### Computed degree of spin polarisation near the Fermi level and density for a set of crystals of space group P4/mmm that contain tin

This table lists 6 crystals of space group P4/mmm that contain tin together with their degree of spin polarisation near the Fermi level and density, each computed with LDA as implemented in SIESTA.

```json
[
  {"crystal": "Mn6AlSnC2", "degree of spin polarisation (%)": 37.4, "density (g/cm³)": 7.694},
  {"crystal": "Mn6InSnC2", "degree of spin polarisation (%)": 39.7, "density (g/cm³)": 8.715},
  {"crystal": "MnSn2", "degree of spin polarisation (%)": 6.1, "density (g/cm³)": 7.737},
  {"crystal": "Co2NiSn", "degree of spin polarisation (%)": 63.0, "density (g/cm³)": 10.197},
  {"crystal": "Mn6GaSnC2", "degree of spin polarisation (%)": 37.8, "density (g/cm³)": 8.348},
  {"crystal": "Mn6SiSnC2", "degree of spin polarisation (%)": 32.4, "density (g/cm³)": 7.857}
]
```

Values of the density range from 7.694 g/cm³ for Mn6AlSnC2 to 10.197 g/cm³ for Co2NiSn. On the whole, the data show a positive tendency, with a higher density mostly found alongside a higher degree of spin polarisation near the Fermi level. One exception is Mn6AlSnC2 relative to MnSn2. The degree of spin polarisation near the Fermi level is 37.4 % for Mn6AlSnC2 and 6.1 % for MnSn2, but the density of Mn6AlSnC2, 7.694 g/cm³, is lower than the 7.737 g/cm³ of MnSn2. The density grows consistently through Mn6AlSnC2 7.694 g/cm³, Mn6GaSnC2 8.348 g/cm³, Mn6InSnC2 8.715 g/cm³, a sequence in which only one element changes, down a single group. These calculations give no indication of whether each crystal can be synthesised, and some of them have so far been proposed only on paper.